### Mean nearest-neighbour distance and surface energy of films that contain oxygen

The table below lists the mean nearest-neighbour distance and surface energy of 14 films that contain oxygen, calculated with PET-MAD-S 1.6 in UPET 0.3.1.

\begin{tabular}{lrrrr}
\hline
crystal & crystal structure & film & mean nearest-neighbour distance (Å) & surface energy (J/m²) \\
\hline
In4Te3O3(010) & Cm & 8.3 Å & 2.302 & 0.4 \\
BaO(001) & rock salt & 14.0 Å & 2.662 & 0.4 \\
NaVO3(001) & C2/c & 8.3 Å & 1.812 & 0.5 \\
WSO(100) & Cmmm & 10.4 Å & 2.079 & 0.6 \\
NiO2(110) & I4/m & 20.0 Å & 1.847 & 0.7 \\
YVO4(001) & I4\_1/a & 11.3 Å & 1.813 & 0.8 \\
Cu2O(111) & Pn-3m & 7.3 Å & 1.832 & 1.0 \\
Sr2ZrTiO6(100) & I4/m & 11.2 Å & 2.049 & 1.2 \\
AlWO4(010) & P2\_1/c & 9.0 Å & 1.853 & 1.2 \\
RuWO4(100) & Cmmm & 6.8 Å & 1.877 & 1.4 \\
Sc2O3(100) & C2/m & 4.3 Å & 2.024 & 1.4 \\
Sn3PbO8(010) & Cmmm & 3.5 Å & 2.032 & 1.5 \\
ScTaO4(001) & P2/c & 7.7 Å & 1.921 & 1.6 \\
Zr2N2O(001) & Pnma & 16.8 Å & 2.130 & 2.2 \\
\hline
\end{tabular}

Within this set, the surface energy does not vary in any consistent way with the mean nearest-neighbour distance.